For 8 crystals that contain copper we compute the reflectance at 589 nm and extinction coefficient at 589 nm with HSE06, using VASP, and collect the results in the table below.

\begin{tabular}{lrrr}
\hline
crystal & structure & reflectance at 589 nm (\%) & extinction coefficient at 589 nm \\
\hline
CuBS2 & I-42d & 20.4 & 0.00 \\
CdCu2SiTe4 & I-4 & 31.0 & 0.45 \\
GaCuSe2 & I-42d & 23.5 & 0.16 \\
ScCuS2 & I-42d & 20.2 & 0.00 \\
AlCuO2 & P6\_3/mmc & 12.2 & 0.00 \\
CuBSeS & P-4 & 21.8 & 0.00 \\
AlCuSe2 & P6\_3/mmc & 20.4 & 0.00 \\
CuBSe2 & I-42d & 23.1 & 0.00 \\
\hline
\end{tabular}

The table shows a general tendency for the reflectance at 589 nm to rise as the extinction coefficient at 589 nm rises. CdCu2SiTe4 shows the highest reflectance at 589 nm in the table (31.0 %), while AlCuO2 shows the lowest (12.2 %).